Table of net spin moments per atom for crystals of space group I-42d

Here we look at 11 crystals of space group I-42d. Their net spin moments per atom were calculated with r2SCAN in VASP and are given in the table. The crystal structures had been relaxed with PBE+U before these calculations. Note for the mean atomic mass: it comes from the formula alone, not from the calculations.

\begin{tabular}{lrr}
\hline
crystal & net moment per atom (μB) & mean atomic mass (u) \\
\hline
Rb3K2Mn3O6 & 1.000 & 42.5 \\
Cs5Mn3O6 & 1.000 & 66.1 \\
Rb5CrFe2O6 & 0.357 & 49.1 \\
Rb5Fe2NiO6 & 0.357 & 49.6 \\
MnP2F12 & 0.333 & 23.0 \\
FeAs2F12 & 0.267 & 28.9 \\
FeP2F12 & 0.267 & 23.1 \\
FeSb2F12 & 0.267 & 35.2 \\
Cs2Rb3Fe3O6 & 0.214 & 56.1 \\
Cs5FeNi2O6 & 0.072 & 66.7 \\
KCoO2 & 0.001 & 32.5 \\
\hline
\end{tabular}

Sorting by mean atomic mass leaves the net spin moment per atom without a clear pattern.